The following table holds results for 11 crystals of space group P3m1 that contain sulfur, namely their formation energies. These were computed with PBE+D3(BJ) in VASP 6.6.1. The mean atomic mass is taken from the formula of each crystal and does not come from the calculations.

| crystal | formation energy (eV/atom) | mean atomic mass (u) |
|---|---|---|
| ZrTi2SeS5 | -1.42 | 47.36 |
| Ti5Se3S7 | -1.32 | 46.71 |
| Ti4Se3S5 | -1.16 | 49.06 |
| HfGeSeS3 | -0.90 | 71.05 |
| V2TeSeS2 | -0.72 | 62.10 |
| TiSn3Se6S2 | -0.57 | 78.50 |
| Pt4SeS7 | -0.45 | 90.31 |
| Ge2Sn2SeS7 | -0.38 | 57.17 |
| Ge5Se3S7 | -0.28 | 54.97 |
| PtMoTe2S2 | -0.26 | 101.73 |
| As8Se3S | -0.04 | 72.36 |

The highest formation energy in the table belongs to As8Se3S (-0.04 eV/atom), and the lowest to ZrTi2SeS5 (-1.42 eV/atom). Across most of the table, the crystals with a higher formation energy are also the ones with a higher mean atomic mass. HfGeSeS3 and Ge5Se3S7 are one counterexample. The formation energy of Ge5Se3S7 (-0.28 eV/atom) is higher than that of HfGeSeS3 (-0.90 eV/atom), but the mean atomic mass of Ge5Se3S7 (54.97 u) is lower than that of HfGeSeS3 (71.05 u). If only the 4 crystals that contain titanium are considered, the mean formation energy is -1.12 eV/atom. The remaining crystals give a mean of -0.43 eV/atom.